Summary of Young's modulus and lattice parameter b for crystals of space group Pm that contain phosphorus

The table below lists the Young's modulus and lattice parameter b of 6 crystals of space group Pm that contain phosphorus. All values were calculated with PET-OMAD-S+D3(BJ) in UPET.

| crystal | Young's modulus (GPa) | b (Å) |
|---|---|---|
| AlInBiP | 52 | 4.20 |
| In6SbAs4P | 63 | 4.28 |
| Ga4In4As7P | 78 | 4.08 |
| Al3GaSbAs2P | 89 | 4.01 |
| Ga4In4AsP7 | 92 | 3.97 |
| Al3GaAs2P2 | 101 | 3.90 |

At the upper end of the lattice parameter b values is In6SbAs4P, with 4.28 Å. At the lower end is Al3GaAs2P2, with 3.90 Å. The Young's modulus and the lattice parameter b mostly move in opposite directions. A crystal with a higher Young's modulus usually has a smaller lattice parameter b. Compare In6SbAs4P and AlInBiP: the Young's modulus is higher for In6SbAs4P (63 GPa as opposed to 52 GPa), yet the lattice parameter b of In6SbAs4P is larger, at 4.28 Å against 4.20 Å.